This exercise uses 8 point defects in crystals that contain hafnium. Their defect formation energy and density of states near the Fermi level come from calculations with r2SCAN in VASP.

```
crystal,crystal structure,defect,defect formation energy (eV),DOS within 0.4 eV of the Fermi level (states/eV per atom)
HfTi7Si8,Pm,"Si vacancy (site 8 of 8), cell of 31 atoms",2.668,0.49
Zr2HfTiSi4,Pm,"Ti-on-Zr antisite (site 2 of 2), cell of 32 atoms",0.424,0.32
Hf2AlN,P6_3/mmc,"Al-on-Hf antisite, cell of 32 atoms",2.299,0.32
ZrHfNbN3,I4mm,"Nb-on-Hf antisite, cell of 30 atoms",1.772,0.31
ZrHf2CN2,P3m1,"Hf-on-Zr antisite, cell of 24 atoms",-0.058,0.27
Hf3Nb2C5,R-3m,"Hf-on-Nb antisite, cell of 30 atoms",-0.940,0.24
Hf6C5,C2/m,"Hf vacancy (site 1 of 2), cell of 32 atoms",5.308,0.23
Hf3NbC4,R-3m,"Nb-on-Hf antisite (site 1 of 2), cell of 32 atoms",0.932,0.22
```

In this table, knowing the density of states near the Fermi level does not tell us much about the defect formation energy. Of all the crystals, the Si vacancy in HfTi7Si8 has the highest density of states near the Fermi level. It is 0.49 states/eV per atom. At the other end stands the Nb-on-Hf antisite in Hf3NbC4, with 0.22 states/eV per atom.

All defects here are neutral, and the energies refer to exchange of atoms with the pure elements.